For 12 crystals of the CsCl type, the table lists shear modulus and lattice parameter a as calculated at the SevenNet-0 level in SevenNet.

```
crystal	shear modulus (GPa)	a (Å)
NiB	40.1	2.51
CrFe	62.7	2.83
CoCu	44.3	2.84
AlCo	74.9	2.85
MnNi	30.1	2.92
MgPd	20.0	3.19
TaMo	42.2	3.24
InRh	38.3	3.24
NbW	39.7	3.24
ScAl	13.8	3.38
LiMg	10.8	3.43
LiGd	16.2	3.75
```

Of all entries, AlCo shows the highest shear modulus (74.9 GPa) and LiMg the lowest (10.8 GPa). I see a general tendency for the shear modulus to decrease as the lattice parameter a increases.

AlCo goes against this. Its lattice parameter a is larger than that of NiB (2.85 Å against 2.51 Å), yet its shear modulus is higher (74.9 GPa against 40.1 GPa). Although the lattice parameter a of CoCu (2.84 Å) is close to that of AlCo (2.85 Å), their values of shear modulus, 44.3 GPa and 74.9 GPa, are well separated.